# Maximum zone-centre phonon frequency without LO shift, mean nearest-neighbour distance, formation energy and minimum optical phonon frequency for crystals that contain tin

Calculated values of maximum zone-centre phonon frequency without LO shift, mean nearest-neighbour distance, formation energy and minimum optical phonon frequency for 9 crystals that contain tin follow. Method: MACE-MPA-0. Program: MACE 0.3.16.

| crystal | max. phonon at Γ, no LO shift (cm⁻¹) | mean nearest-neighbour distance (Å) | formation energy (eV/atom) | min. optical phonon at Γ (cm⁻¹) |
|---|---|---|---|---|
| HfGeSn2P4 (Cm) | 393.87 | 2.433 | -0.06 | -41 |
| ZrHfSn2O6 (P4/mmm) | 745.14 | 2.241 | -2.50 | -175 |
| Cu4SiSnO8 (I-4) | 753.14 | 1.836 | -1.20 | 69 |
| SiGe3Sn2N8 (C2/m) | 740.24 | 1.959 | -0.04 | 115 |
| ZrSi2SnC2 (Imm2) | 661.43 | 2.083 | 0.10 | 58 |
| Ni2AgSn (Pmm2) | 204.29 | 2.680 | 0.01 | 69 |
| Ge2SnS3 (C2/m) | 244.92 | 2.695 | -0.26 | -82 |
| ZrSnS4 (P-4m2) | 298.60 | 2.523 | -0.73 | 35 |
| TaInSn2O6 (P4/mmm) | 714.45 | 2.163 | -1.83 | -220 |

In most cases, the maximum zone-centre phonon frequency without LO shift is lower where the mean nearest-neighbour distance is larger. One case against the trend: for ZrHfSn2O6 the mean nearest-neighbour distance is 2.241 Å and the maximum zone-centre phonon frequency without LO shift is 745.14 cm⁻¹, for ZrSi2SnC2 the mean nearest-neighbour distance is 2.083 Å and the maximum zone-centre phonon frequency without LO shift is 661.43 cm⁻¹. The larger mean nearest-neighbour distance here comes with the higher maximum zone-centre phonon frequency without LO shift. For Ge2SnS3 the mean nearest-neighbour distance is 2.695 Å, the largest mean nearest-neighbour distance listed. For Cu4SiSnO8 it is 1.836 Å, the smallest mean nearest-neighbour distance listed.

Phonon table: negative values mark imaginary frequencies. Any imaginary frequency indicates that the structure is not stable in this arrangement.